Calculated values of the maximum shift of a host atom and defect formation energy for 13 point defects in crystals that contain silicon are summarized below. The calculations used MACE-MPA-0 as implemented in MACE.

```
crystal    crystal structure                                                                         defect  max. shift of a host atom (Å)  defect formation energy (eV)
ZrTiSi4                 Amm2                                            Zr-on-Ti antisite, cell of 30 atoms                           0.07                          −0.2
SiGeO4                  Cmmm                                            Ge-on-Si antisite, cell of 24 atoms                           0.09                           3.0
Mn2CoSi                F-43m                           Mn vacancy (next to 4 Mn and 4 Si), cell of 31 atoms                           0.12                           0.9
Si5GeN8                   Pm                                      N vacancy (site 7 of 8), cell of 27 atoms                           0.15                           2.9
SiGe5N8                   Pm                                              Ge interstitial, cell of 29 atoms                           0.15                           3.3
Si5Ge3Sn6                 Cm                    Sn-on-Si antisite (next to 2 Si and 2 Sn), cell of 28 atoms                           0.21                           0.1
Si2C                    P3m1                                      C vacancy (site 2 of 2), cell of 23 atoms                           0.23                           2.3
TiSiO4                 F-43m                                                    O vacancy, cell of 23 atoms                           0.26                           5.9
SiC                 wurtzite  Si-on-C antisite, −0.75% biaxial strain in the (0001) plane, cell of 36 atoms                           0.27                           5.4
HfSiO4                  Cmmm                                               H interstitial, cell of 25 atoms                           0.33                           0.1
SiGe                      Pm                                     Si vacancy (site 2 of 4), cell of 31 atoms                           0.34                           2.1
PdPtSiGe              Pmc2_1                                              Pt interstitial, cell of 33 atoms                           0.42                           1.0
SiP                        –                               P vacancy (site 2 of 3), sheet, cell of 35 atoms                           0.57                           1.1
```

Among these crystals, the O vacancy in TiSiO4 has the highest defect formation energy, 5.9 eV, and the Zr-on-Ti antisite in ZrTiSi4 the lowest, −0.2 eV. Sorting the crystals by defect formation energy does not bring any clear order into their maximum shifts of a host atom. The defects are neutral, and their energies are given for atoms exchanged with the pure elements.